The data set covers 7 crystals that contain arsenic. For each crystal it gives formation energy and band gap, calculated with r2SCAN+rVV10+SOC using the unnamed code.

```
crystal           formation energy (eV/atom)  band gap (eV)
MgBePb2As4 (I-4)                     −0.1381           0.00
CdPbAs2 (I-42d)                      −0.0113           0.00
MgBeGe2As4 (I-4)                     −0.2534           0.80
MgBeSi2As4 (I-4)                     −0.3053           1.33
TlAsF6 (R-3)                         −2.3380           5.12
RbAsF6 (R-3)                         −2.6974           6.69
CsAsF6 (R-3)                         −2.7087           6.77
```

- The formation energy ranges from −2.7087 eV/atom for CsAsF6 to −0.0113 eV/atom for CdPbAs2.
- A higher formation energy tends to go with a smaller band gap.
- The mean formation energy is −2.5814 eV/atom for the 3 crystals that contain fluorine. For the remaining crystals it is −0.1770 eV/atom.